### Calculated elastic constant C11, Young's modulus and mean nearest-neighbour distance for crystals of space group P3m1

So what we're looking at is elastic constant C11, Young's modulus and mean nearest-neighbour distance for 10 crystals of space group P3m1, all calculated with SevenNet-0+D3(BJ) in SevenNet.

```
crystal	C11 (GPa)	Young's modulus (GPa)	mean nearest-neighbour distance (Å)
YScInN3	275.33	202.8	2.3058
MgZnCd2O4	136.81	70.6	2.0359
W4Te3Se5	127.91	48.0	2.6029
HfSn3SeS7	112.26	46.8	2.5821
HfPtSnSe6	88.07	36.0	2.6391
MgZnCd2S4	84.43	50.1	2.4238
Ga7InSe7S	80.87	41.6	2.4701
AlGa3Sb2As2	79.26	51.2	2.5017
Ga4TeSe3	66.12	37.0	2.4777
MgZnCd2Se4	65.81	35.0	2.5468
```

For elastic constant C11, the two ends are YScInN3 at 275.33 GPa and MgZnCd2Se4 at 65.81 GPa. There's a tendency here. Where the elastic constant C11 is higher, the Young's modulus is usually higher as well. Against the trend, HfSn3SeS7 has a higher elastic constant C11 than AlGa3Sb2As2, 112.26 GPa against 79.26 GPa, and a Young's modulus that is lower, 46.8 GPa against 51.2 GPa.